# Crystals of space group P4/mmm: Fermi velocity, density of states near the Fermi level and volume per atom

The table lists 17 crystals of space group P4/mmm with their Fermi velocity, density of states near the Fermi level and volume per atom. We calculate all values with revPBE in SIESTA.

```
crystal  mean Fermi velocity (×10⁵ m/s)  DOS within 0.2 eV of the Fermi level (states/eV per atom)  volume per atom (Å³)
ZrTaC2                             7.45                                                       0.29                12.125
TiTaC2                             6.86                                                       0.30                10.866
Al2Ir                              8.66                                                       0.31                17.418
LiBi                              12.38                                                       0.35                24.910
TaWC2                              8.13                                                       0.41                10.949
Al2Rh                              7.07                                                       0.43                17.292
TiTaN2                             8.44                                                       0.44                10.392
HfNiSi2                            4.99                                                       0.48                14.576
ZrNiSi2                            4.72                                                       0.48                14.805
GaTlBi2                            6.88                                                       0.50                31.152
Nb2Cu                              4.28                                                       0.73                18.475
TiNbRu2                            3.30                                                       0.82                15.518
IrRu                               6.58                                                       0.96                14.238
Nb3W                               5.32                                                       1.16                17.797
Co2Cu                              2.31                                                       1.48                14.048
CuRu2                              3.60                                                       1.61                15.901
PdPt                               3.12                                                       1.94                15.612
```

- The density of states near the Fermi level of PdPt is 1.94 states/eV per atom. This is the highest value here. The lowest value belongs to ZrTaC2, at 0.29 states/eV per atom.
- The table shows a trend. The Fermi velocity is usually lower in crystals whose density of states near the Fermi level is higher.
- TiTaC2 has a density of states near the Fermi level of 0.30 states/eV per atom and a Fermi velocity of 6.86 ×10⁵ m/s. TiTaN2 has a higher density of states near the Fermi level, 0.44 states/eV per atom. Its Fermi velocity, 8.44 ×10⁵ m/s, is nonetheless higher. This pair goes against the trend.
- Group the crystals. Those that contain copper (3 of them) average 1.27 states/eV per atom in density of states near the Fermi level. The remaining ones average 0.63 states/eV per atom.

Volumes from revPBE are usually slightly larger than measured, and densities are therefore slightly too low.